Point defects in crystals that contain silicon: distance to the site's neighbours, change in volume per atom and gap between filled and empty levels

Shown below are 9 point defects in crystals that contain silicon with their distance to the site's neighbours, change in volume per atom and gap between filled and empty levels. All values were calculated with HSE06 using the unnamed code.

```
crystal        crystal structure                      defect  mean distance to neighbours (Å)  change in volume (%)  gap between filled and empty levels (eV)
Si                          Cmcm  Cl-doped, cell of 60 atoms                            2.873                   0.3                                      0.00
Ag2HgSiTe2Se2                 C2  Zn-doped, cell of 32 atoms                            2.656                  -1.3                                      0.92
WSi2                      P6_222                    5.56% As                            2.653                   1.2                                      0.00
ZnCu2SiSe4                Pmn2_1  Ga-doped, cell of 32 atoms                            2.407                   0.6                                      0.00
CdSiP2                     I-42d  Pd-doped, cell of 40 atoms                            2.386                  -1.5                                      1.01
SiC                       P6_3mc                    3.12% Sn                            2.067                   1.5                                      2.51
ZnSiO3                       R-3                    7.14% Sn                            2.010                   2.2                                      5.56
Si3N4                     P6_3/m                    4.17% Nb                            1.970                   1.8                                      1.97
SiO2                    P4_12_12                     12.5% C                            1.809                   8.4                                      3.76
```

As a rule, a larger gap between filled and empty levels goes with a smaller distance to the site's neighbours, though the pattern is not strict. Zn-doped Ag2HgSiTe2Se2 and Ga-doped ZnCu2SiSe4 go against this tendency. The gap between filled and empty levels of Zn-doped Ag2HgSiTe2Se2 is larger (0.92 eV against 0.00 eV), while its distance to the site's neighbours is larger: 2.656 Å against 2.407 Å.